## Calculated effective electron mass and minimum direct gap of crystals that contain tellurium

I ran MS2 calculations in VASP for 6 crystals that contain tellurium, and the table gives the resulting effective electron mass and minimum direct gap. The crystal structures had been relaxed with rev-vdW-DF2 before these calculations. The mean atomic mass is not a result of the calculations. It follows directly from the formula.

```
crystal    structure  mean atomic mass (u)  electron mass (mₑ)  minimum direct gap (eV)
SnPbTeS         Amm2                 121.4                 0.1                     0.60
Ge4SnTe4S        R3m                  95.2                 0.3                     0.61
WTe2        P6_3/mmc                 146.3                 0.4                     0.99
Sc2TeSe2         R3m                  75.1                 0.5                     1.31
WMoTe4         P-6m2                 131.7                 0.5                     0.93
MoTeSe        P6_3mc                 100.8                 0.5                     1.26
```

As a rule, though not without exceptions, a larger minimum direct gap goes together with a larger effective electron mass in this table. An exception is WTe2: its minimum direct gap (0.99 eV) is larger than that of WMoTe4 (0.93 eV), yet its effective electron mass (0.4 mₑ) is smaller than that of WMoTe4 (0.5 mₑ). SnPbTeS shows the smallest minimum direct gap (0.60 eV), and Sc2TeSe2 the largest (1.31 eV). For SnPbTeS the minimum direct gap is 0.60 eV, and for Ge4SnTe4S it is 0.61 eV, so the two are close. Their effective electron masses, however, are 0.1 mₑ and 0.3 mₑ.